### Computed formation energy, mean nearest-neighbour distance and density across crystals that contain titanium

This brief covers 11 crystals that contain titanium. Their formation energy, mean nearest-neighbour distance and density were calculated with PBE, run in VASP. Mean atomic masses are given for reference and follow from the formulae.

```
crystal             mean atomic mass (u)  formation energy (eV/atom)  mean nearest-neighbour distance (Å)  density (g/cm³)
ScTi3Al12 (P4mm)                      32                       -0.41                                2.780              3.3
KScTi2O6 (Pmm2)                       28                       -2.98                                1.963              3.6
Zr3Ti2O10 (I4/mmm)                    35                       -3.10                                2.158              5.6
TiMoN2 (Pmm2)                         43                       -1.08                                2.151              7.2
Li2TiMoO6 (P4/mmm)                    25                       -2.26                                1.991              3.7
Ti2HgO2 (P4mm)                        66                       -1.59                                2.163              6.0
ZrHf2TiO8 (P2/m)                      52                       -3.36                                2.046              7.0
Ti3AlSi (Pm-3m)                       40                        0.12                                2.489              3.4
CsLuTi2O6 (P4/mmm)                    50                       -2.81                                2.106              6.7
Sr2ZrTiO6 (P4mm)                      41                       -3.22                                2.094              5.0
TiTaTe2Se2 (Pm)                      107                       -0.74                                2.646              6.5
```

- The formation energy and the mean nearest-neighbour distance broadly move together: crystals with a higher formation energy generally have a larger mean nearest-neighbour distance.
- Compare Li2TiMoO6 with Zr3Ti2O10: the formation energy is -2.26 eV/atom against -3.10 eV/atom, so higher for Li2TiMoO6, while the mean nearest-neighbour distance of Li2TiMoO6 is smaller, 1.991 Å against 2.158 Å.
- A further exception is KScTi2O6 against ZrHf2TiO8. KScTi2O6 has the higher formation energy (-2.98 eV/atom against -3.36 eV/atom), yet its mean nearest-neighbour distance, at 1.963 Å, is smaller than the 2.046 Å of ZrHf2TiO8.
- The mean nearest-neighbour distance of ScTi3Al12 is the largest in the table, at 2.780 Å, and that of KScTi2O6 the smallest, at 1.963 Å.

As a rule, PBE overestimates volumes slightly, so the densities come out slightly too low.